Listed below are outward shift of the neighbours, density of states near the Fermi level and defect formation energy of 9 point defects in crystals that contain arsenic. All values were calculated with PBEsol using VASP.

```
crystal     crystal structure                                                                                     defect  mean outward shift of neighbours (Å)  DOS within 0.4 eV of the Fermi level (states/eV per atom)  defect formation energy (eV)
TiAs                 P6_3/mmc                                                 As vacancy (site 2 of 2), cell of 31 atoms                                  0.10                                                       0.58                          3.64
BaPd2As2               P4/mmm                                                               Ba vacancy, cell of 29 atoms                                 -0.01                                                       0.51                          4.08
LiCoAs                 P4/nmm                                                        Li-on-As antisite, cell of 24 atoms                                  0.05                                                       0.51                          2.22
ZrCuSiAs               P4/nmm                                                        As-on-Cu antisite, cell of 32 atoms                                  0.10                                                       0.29                          2.46
SrAg4SbAs                 R3m                                                        Ag-on-As antisite, cell of 28 atoms                                  0.11                                                       0.25                          1.24
Ga2InSbAs2               P3m1                                In-on-As antisite (next to 1 Ga and 3 In), cell of 24 atoms                                  0.11                                                       0.17                          1.86
In3Sb2As                 P3m1                                         Sb-on-In antisite (next to 4 Sb), cell of 24 atoms                                  0.12                                                       0.16                          1.36
Al3GaAs2N2                R3m                                         Ga-on-As antisite (next to 4 Al), cell of 32 atoms                                  0.02                                                       0.16                          1.08
Al3InAsN3                P3m1  As-on-Al antisite (next to 1 N), +3% biaxial strain in the (0001) plane, cell of 32 atoms                                  1.23                                                       0.08                          0.46
```

Where the defect formation energy is higher, the density of states near the Fermi level is mostly higher too. An exception is the Ba vacancy in BaPd2As2. Its defect formation energy, 4.08 eV, is higher than that of the As vacancy in TiAs, 3.64 eV, but its density of states near the Fermi level, 0.51 states/eV per atom, is lower than the 0.58 states/eV per atom of the As vacancy in TiAs.